# Calculated density and Young's modulus for crystals of two elements

The table below lists the density and Young's modulus of 19 crystals of two elements, all calculated with PBE+rVV10L in VASP 6.6.1.

```
crystal,density (g/cm³),Young's modulus (GPa)
MgCl2 (CdI2 type),2.29,26.0
MgBr2 (CdI2 type),3.71,23.5
GaP (zinc blende),4.06,126.4
AlN (rock salt),4.06,511.3
ScN (rock salt),4.28,380.0
CdS (wurtzite),4.68,44.0
GaAs (zinc blende),5.13,100.2
GaSb (zinc blende),5.38,70.4
TiN (rock salt),5.40,467.4
InAs (zinc blende),5.40,63.8
CdSe (wurtzite),5.43,37.2
InSb (zinc blende),5.48,49.6
CdTe (wurtzite),5.61,32.8
SnC (zinc blende),6.61,205.2
SnC (wurtzite),6.63,209.4
InAs (rock salt),6.73,69.7
MoSe2 (R3m),6.74,71.5
SnSb (rock salt),6.85,68.3
SnC (rock salt),7.94,246.5
```

We see no clear link between the density and the Young's modulus among these crystals.